## Calculated maximum atomic spin moments of crystals of space group P4/mmm

Calculations with GPAW 26.7.0 at the LDA level have now been completed for 6 crystals of space group P4/mmm, and the table gives their maximum atomic spin moments. The crystal structures used here had been relaxed beforehand with PBE. The mean atomic mass is not a calculated result but follows from the formula.

| crystal | max. spin moment of an atom (μB) | mean atomic mass (u) |
|---|---|---|
| FePt | 2.813 | 125.46 |
| TaRuC2 | 0.000 | 76.51 |
| MnFe3 | 2.086 | 55.62 |
| Mn6GeSnC2 | 1.078 | 54.50 |
| Al4CoCu2Rh | 0.000 | 49.61 |
| ZrCrN2 | 2.539 | 42.81 |

As far as this table goes, knowing the maximum atomic spin moment says little about the mean atomic mass.